Sulfur-doped crystals: substitution energy and density of states near the Fermi level

Here you find calculated substitution energy and density of states near the Fermi level for 7 sulfur-doped crystals. The method is r2SCAN, and the program is VASP.

```
crystal   crystal structure                     defect  substitution energy (eV)  DOS within 0.4 eV of the Fermi level (states/eV per atom)
RuO2               P4_2/mnm  S-doped, cell of 24 atoms                     2.610                                                        0.6
PdTe              NiAs type  S-doped, cell of 32 atoms                     0.581                                                        0.5
TaWMoP3                P3m1  S-doped, cell of 24 atoms                     0.513                                                        0.4
Pt3Te4                 R-3m  S-doped, cell of 28 atoms                     0.327                                                        0.3
Zr2As3Se               P4mm  S-doped, cell of 24 atoms                    -0.248                                                        0.2
MgAgSb         half-Heusler  S-doped, cell of 24 atoms                     0.254                                                        0.1
AlP               NiAs type  S-doped, cell of 48 atoms                    -1.287                                                        0.1
```

As a rule, a higher density of states near the Fermi level comes with a higher substitution energy. There may be exceptions. Not all crystals follow it. S-doped Zr2As3Se has a higher density of states near the Fermi level than S-doped MgAgSb, 0.2 states/eV per atom versus 0.1 states/eV per atom. Its substitution energy, however, is lower: -0.248 eV versus 0.254 eV.

Defect energies here refer to the pure elements as the source and sink of atoms. The defects are neutral.